**Calculated band gap and mean nearest-neighbour distance of crystals that contain sulfur**

This section reports the band gap and mean nearest-neighbour distance of 16 crystals that contain sulfur. The values were calculated with the unnamed plane-wave code, using r2SCAN+rVV10. Unlike the other columns, the mean atomic mass is obtained directly from the composition.

| crystal | structure | band gap (eV) | mean atomic mass (u) | mean nearest-neighbour distance (Å) |
|---|---|---|---|---|
| LaTa2AlS8 | Cm | 1.11 | 65 | 2.3284 |
| Nb2WTe2Se2S2 | P3m1 | 0.00 | 94 | 2.5948 |
| Sn2SeS3 | P-3m1 | 1.49 | 69 | 2.5987 |
| Cd4Te2SeS | P4/mmm | 0.00 | 102 | 2.9049 |
| WMoTe2S2 | P-6m2 | 0.00 | 100 | 2.5680 |
| ZnBe3Te3S | R3m | 2.14 | 63 | 2.3067 |
| Ge4Se3S | Pm | 1.13 | 70 | 2.5034 |
| TiSnS4 | P-3m1 | 0.67 | 49 | 2.4970 |
| Pd2SiGeS6 | Cm | 1.35 | 51 | 2.2148 |
| MoSnSeS3 | P3m1 | 0.00 | 65 | 2.5171 |
| NbWSe3S | Pmm2 | 0.00 | 91 | 2.5006 |
| ZnS | P6_222 | 2.18 | 49 | 2.3648 |
| Ti2WTe2Se2S2 | P3m1 | 0.00 | 84 | 2.5658 |
| NbSnS4 | P-3m1 | 0.00 | 57 | 2.5214 |
| Pb2SeS | P4/nmm | 0.54 | 131 | 2.9765 |
| Ga2S3 | R-3 | 0.93 | 47 | 2.4069 |

The mean atomic masses roughly follow the mean nearest-neighbour distances, with the higher mean atomic masses found mostly among the crystals of larger mean nearest-neighbour distance. A counterexample is TiSnS4, whose mean nearest-neighbour distance (2.4970 Å) is larger than that of ZnBe3Te3S (2.3067 Å) but whose mean atomic mass (49 u) is lower than the value for ZnBe3Te3S (63 u). The smallest mean nearest-neighbour distance was calculated for Pd2SiGeS6, 2.2148 Å, whereas Pb2SeS reaches the largest mean nearest-neighbour distance in the set, 2.9765 Å.

Whether each of these crystals can be synthesised is not established by such calculations. Some are known only as hypothetical structures.